**A table of bulk modulus and Debye temperature for crystals of space group C2**

Below you will find 10 crystals of space group C2, together with their bulk modulus and Debye temperature. These numbers were calculated using SevenNet and SevenNet-0.

```
crystal        bulk modulus (GPa)  elastic Debye temperature (K)
GeSn3F8                       7.0                         138.94
TiGe2O6                      21.1                         291.47
MgGa2Te2Se2                  27.1                         170.71
AlGa2P3O12                   33.0                         418.03
Al3BiO6                      68.9                         371.66
Al6SbAs2P3                   78.7                         382.14
SnCO4                        81.8                         337.23
TaVSi2Ge2                   160.9                         363.18
ZrSi3Ge2N8                  162.8                         595.15
Y2Sc4AlIn3N10               172.0                         537.44
```

The Debye temperature and the bulk modulus tend to rise together in this table, although not without exception. Compare AlGa2P3O12 with SnCO4. Although AlGa2P3O12 has the higher Debye temperature of the two (418.03 K and 337.23 K), its bulk modulus of 33.0 GPa is lower than the 81.8 GPa of SnCO4. Of the crystals in the table, ZrSi3Ge2N8 has the highest Debye temperature, at 595.15 K, and GeSn3F8 has the lowest, at 138.94 K.